# Crystals of three elements: density and mean nearest-neighbour distance

For 11 crystals of three elements, the density and mean nearest-neighbour distance given here were calculated with PBEsol, using the unnamed plane-wave code.

\begin{tabular}{lrr}
\hline
crystal & density (g/cm³) & mean nearest-neighbour distance (Å) \\
\hline
YAl2Si2 (P-3m1) & 3.37 & 2.5809 \\
NaLiSe2 (P-3m1) & 3.56 & 2.6532 \\
NbSiC2 (P3m1) & 4.98 & 1.9616 \\
NiCuS2 (P3m1) & 5.08 & 2.1730 \\
Zn5Se4S (R3m) & 5.16 & 2.4004 \\
YGaO3 (P6\_3cm) & 5.62 & 1.9878 \\
FeCo3Si2 (C2/m) & 7.58 & 2.3076 \\
AgInTe2 (C2/m) & 7.62 & 2.9354 \\
ZrMo3N4 (C2/m) & 8.65 & 2.0936 \\
HfCdO3 (R-3) & 8.65 & 2.0769 \\
CdAg5Ge2 (Pmm2) & 9.57 & 2.8379 \\
\hline
\end{tabular}

Among these crystals, CdAg5Ge2 has the highest density, at 9.57 g/cm³, and YAl2Si2 the lowest, at 3.37 g/cm³. The density does not follow the mean nearest-neighbour distance in any clear way here.